Crystals of space group P-31m that contain nitrogen: phonon-limited resistivity at 300 K, lattice parameter c, electron–phonon coupling constant and electron mean free path at 300 K

The table below lists phonon-limited resistivity at 300 K, lattice parameter c, electron–phonon coupling constant and electron mean free path at 300 K for 7 crystals of space group P-31m that contain nitrogen, all calculated with PBEsol in the unnamed plane-wave code.

| crystal | resistivity from phonons at 300 K (μΩ cm) | c (Å) | electron–phonon coupling λ | electron mean free path at 300 K (nm) |
|---|---|---|---|---|
| Mo2N | 47 | 4.7740 | 0.9 | 2.41 |
| Ti2N | 89 | 4.7237 | 0.5 | 2.26 |
| V6CN2 | 31 | 4.4909 | 0.4 | 4.48 |
| Nb2N | 26 | 4.9506 | 0.4 | 5.93 |
| Ta2N | 27 | 4.9173 | 0.4 | 6.43 |
| Ta6CN2 | 25 | 4.9101 | 0.3 | 7.01 |
| Nb6CN2 | 24 | 4.9443 | 0.3 | 7.26 |

Nb2N shows the largest lattice parameter c in the table (4.9506 Å), while V6CN2 shows the smallest (4.4909 Å). Crystals with a larger lattice parameter c tend to have a lower phonon-limited resistivity at 300 K. Compared with V6CN2, Mo2N has a larger lattice parameter c, 4.7740 Å against 4.4909 Å. Even so, its phonon-limited resistivity at 300 K of 47 μΩ cm is higher than that of V6CN2, 31 μΩ cm.